## Crystals of three elements, elastic constant C33, elastic constant C11 and maximum zone-centre phonon frequency without LO shift

For 11 crystals of three elements we now have elastic constant C33, elastic constant C11 and maximum zone-centre phonon frequency without LO shift, calculated at the PET-MAD-S 1.6 level in UPET. They are all in the table.

| crystal | C33 (GPa) | C11 (GPa) | max. phonon at Γ, no LO shift (cm⁻¹) |
|---|---|---|---|
| Hf2TiC3 (I4/mmm) | 483.81 | 452.6 | 687 |
| TiIr2W (P4/mmm) | 421.69 | 414.6 | 270 |
| Ti4NbN5 (R-3m) | 394.96 | 432.2 | 566 |
| Ta5VC6 (P-3m1) | 386.64 | 444.5 | 656 |
| Ti2TaMo3 (P4/mmm) | 222.35 | 232.3 | 268 |
| InPd4Ge (P-6m2) | 214.60 | 180.0 | 231 |
| ScAl8Cu4 (I4/mmm) | 181.75 | 180.1 | 394 |
| MgSiAs2 (R-3m) | 137.30 | 141.0 | 317 |
| Al2CdCu (P-3m1) | 134.87 | 135.9 | 290 |
| SnPbBi2 (P-6m2) | 93.80 | 47.7 | 123 |
| LaGaRu (P4/nmm) | 39.96 | 124.8 | 220 |

The elastic constant C33 of Hf2TiC3 is highest in the table at 483.81 GPa, while that of LaGaRu is lowest at 39.96 GPa. There is a general tendency for a higher elastic constant C33 to come with a higher elastic constant C11. Compare TiIr2W with Ta5VC6: elastic constant C33 is 421.69 GPa and 386.64 GPa, elastic constant C11 is 414.6 GPa and 444.5 GPa. So TiIr2W has the higher elastic constant C33 but the lower elastic constant C11. On average, the elastic constant C33 is 380.70 GPa for the 4 crystals that contain titanium and 169.85 GPa for the others.